**Films with (110) faces: electron affinity, band gap and ionisation energy**

So far, 6 films with (110) faces have been calculated with PBE in Quantum ESPRESSO 7.5, and their electron affinity, band gap and ionisation energy are listed in the table. Before these calculations, all structures were relaxed with LDA.

```
crystal       crystal structure    film  electron affinity (eV)  band gap (eV)  ionisation energy (eV)
IrSbS(110)               Pmn2_1  12.1 Å                   4.530           0.34                   4.867
GaCuSe2(110)              I-42d   7.8 Å                   3.845           1.20                   5.042
AlP(110)            zinc blende   3.8 Å                   3.777           2.26                   6.038
ScInN2(110)              P4/mmm  11.3 Å                   3.502           0.18                   3.687
ZrSiO4(110)            I4_1/amd   9.3 Å                   3.363           4.41                   7.774
LuYN2(110)               P4/mmm   9.5 Å                   2.905           0.19                   3.099
```

Where the ionisation energy is higher, the band gap is usually larger too. The trend does not hold for ScInN2(110) and LuYN2(110). Although ScInN2(110) has the higher ionisation energy (3.687 eV against 3.099 eV), its band gap is smaller: 0.18 eV against 0.19 eV. For band gap, the range runs from 0.18 eV for ScInN2(110) up to 4.41 eV for ZrSiO4(110).